## Calculated longitudinal speed of sound and lattice parameter a of crystals of space group P3m1 that contain arsenic

This table collects the calculated longitudinal speed of sound and lattice parameter a of 15 crystals of space group P3m1 that contain arsenic. All values come from LDA calculations carried out in CP2K.

```
crystal	longitudinal speed of sound (km/s)	a (Å)
AlInAsP	5.231	4.05
Al3AsPN	6.890	3.63
ScAlAs2	4.766	4.10
Al3Ga3SbAs5	5.130	4.03
Al3SbAsP	5.822	4.04
Al4Sb3As	4.941	4.22
Al2InSbAs2	4.650	4.17
AlGaInAs3	4.843	4.07
GaAlAs2	5.349	3.97
AlInSbAs	4.370	4.28
Al3Bi2As	4.026	4.28
GaB2SbAs2	5.935	3.66
B3SbAsP	7.619	3.41
Al2GaSbAs2	5.076	4.09
Al2SbAs	5.181	4.14
```

The highest longitudinal speed of sound in the table belongs to B3SbAsP, at 7.619 km/s, and the lowest to Al3Bi2As, at 4.026 km/s. On the whole, a larger lattice parameter a goes with a lower longitudinal speed of sound. One departure from the tendency involves Al2SbAs and AlGaInAs3. Although Al2SbAs has the larger lattice parameter a of the two, at 4.14 Å against 4.07 Å, its longitudinal speed of sound of 5.181 km/s is higher than the 4.843 km/s of AlGaInAs3. Another exception is found for AlInAsP and Al3Ga3SbAs5. Of the two, AlInAsP has the larger lattice parameter a, at 4.05 Å against 4.03 Å, but its longitudinal speed of sound (5.231 km/s) is higher than that of Al3Ga3SbAs5 (5.130 km/s). The 4 crystals that contain phosphorus have a mean longitudinal speed of sound of 6.390 km/s, against 4.933 km/s for the rest.